## Crystals of space group P2_12_12_1 that contain oxygen, calculated lattice parameter b and volume per atom

The table lists 9 crystals of space group P2_12_12_1 that contain oxygen with their lattice parameter b and volume per atom, calculated with PBE+U in VASP.

| crystal | b (Å) | volume per atom (Å³) |
|---|---|---|
| Li2MnCoO3 | 6.022 | 10.9 |
| NaNi2AgO3 | 6.224 | 13.4 |
| VFeGeO4 | 6.237 | 12.1 |
| Ni2Ag2O3 | 6.593 | 14.0 |
| SrMnSnO4 | 6.631 | 16.5 |
| MnFeAg2O3 | 6.648 | 15.5 |
| KHoCrO4 | 6.791 | 13.3 |
| NaNiSiO4 | 7.340 | 14.2 |
| CsSrVO4 | 8.125 | 19.0 |

Where the volume per atom is larger, the lattice parameter b is mostly larger too. An exception is Ni2Ag2O3: its volume per atom is larger than that of KHoCrO4 (14.0 Å³ against 13.3 Å³), yet its lattice parameter b is smaller (6.593 Å against 6.791 Å). Of all entries, the volume per atom is largest for CsSrVO4, at 19.0 Å³, and smallest for Li2MnCoO3, at 10.9 Å³.